**Table of maximum atomic spin moments for a set of crystals of space group C2/m**

This report covers 13 crystals of space group C2/m. Their maximum atomic spin moments were obtained from PBE calculations carried out in GPAW and are given in the following table. The mean atomic mass is given by the composition and is therefore independent of the calculations reported here.

```
crystal,max. spin moment of an atom (μB),mean atomic mass (u)
Mn4ZnO8,3.761,31.8
Mn4CdO8,3.602,35.4
Mn4AlGaC4,2.258,36.5
Mn4HgO8,2.692,42.2
CrPdO2,2.524,47.6
La2AlRuO6,0.716,50.2
Mn5Al2Ga3,2.439,53.8
Mn2SeS,4.040,55.2
TaMnSi4,0.815,58.0
NaCrSe2,2.737,58.2
VCr2Te4,3.056,95.0
Fe3NiAg2Pt6,3.205,134.4
FeAu3,3.000,161.7
```

Within this set of crystals, the mean atomic mass gives no reliable indication of the maximum atomic spin moment. The maximum atomic spin moment ranges from 0.716 μB for La2AlRuO6 to 4.040 μB for Mn2SeS. In the series Mn4ZnO8 3.761 μB, Mn4CdO8 3.602 μB, Mn4HgO8 2.692 μB, only one element changes, moving down a single group of the periodic table, and the maximum atomic spin moment falls at each step.